**Maximum shift of a host atom and defect formation energy of point defects in crystals that contain gallium, calculated values**

The table below gives the maximum shift of a host atom and defect formation energy of 7 point defects in crystals that contain gallium, as calculated with PBEsol in VASP.

| crystal | crystal structure | defect | max. shift of a host atom (Å) | defect formation energy (eV) |
|---|---|---|---|---|
| MgGaInO4 | R3m | Mg vacancy, cell of 27 atoms | 0.16 | 9.204 |
| Al2GaIn3N6 | P3m1 | Al-on-In antisite (site 3 of 3), cell of 36 atoms | 0.26 | -3.313 |
| AlGaO3 | R3c | Li interstitial, cell of 41 atoms | 0.29 | 1.815 |
| AlGaIn2O6 | R3 | Ga vacancy, cell of 39 atoms | 0.30 | 9.213 |
| Al2Ga3InP6 | Pmm2 | P vacancy (site 3 of 4), cell of 23 atoms | 0.35 | 3.511 |
| AlGaPN | Pmm2 | P-on-N antisite, cell of 32 atoms | 0.39 | 0.452 |
| Al2GaInO6 | R3 | O interstitial, cell of 41 atoms | 0.69 | 2.463 |

At the upper end of the range in maximum shift of a host atom stands the O interstitial in Al2GaInO6, with 0.69 Å. At the lower end stands the Mg vacancy in MgGaInO4, with 0.16 Å. Within this set of crystals, the maximum shift of a host atom shows no evident dependence on the defect formation energy. Only neutral defects are treated, and the pure elements serve as the reservoirs with which atoms are exchanged.